# Results for sheets that contain selenium: mean nearest-neighbour distance and effective electron mass

The following table holds mean nearest-neighbour distance and effective electron mass of 15 sheets that contain selenium, as computed with r2SCAN in VASP.

| crystal | mean nearest-neighbour distance (Å) | electron mass (mₑ) |
|---|---|---|
| PdPtTeSe2S | 2.3769 | 1.00 |
| Mo3Te3Se2S | 2.5469 | 0.57 |
| WMoTe2SeS | 2.5367 | 0.52 |
| Mo4TeSe4S3 | 2.4706 | 0.51 |
| TiSn2Se3S3 | 2.5324 | 0.40 |
| W3MoSe2S6 | 2.4265 | 0.36 |
| Sn2SeS3 | 2.5968 | 0.36 |
| Sn3Se4S2 | 2.6461 | 0.34 |
| MgSnSeS | 2.5430 | 0.22 |
| InBi2SbSe6 | 2.7986 | 0.20 |
| Ga3In3Te2Se4 | 2.5469 | 0.20 |
| Ga2TeSe | 2.5045 | 0.17 |
| GeBiSbSe4 | 2.7892 | 0.13 |
| BiSb3Te5Se | 2.9365 | 0.12 |
| Bi2Te2Se | 3.0595 | 0.11 |

The table shows the effective electron mass mostly running against the mean nearest-neighbour distance: larger mean nearest-neighbour distance, smaller effective electron mass. Sn2SeS3 and Ga2TeSe do not fit the tendency. With the larger mean nearest-neighbour distance (2.5968 Å against 2.5045 Å), Sn2SeS3 still has the larger effective electron mass (0.36 mₑ against 0.17 mₑ). The 9 crystals that contain sulfur have a mean effective electron mass of 0.48 mₑ. The others average 0.15 mₑ.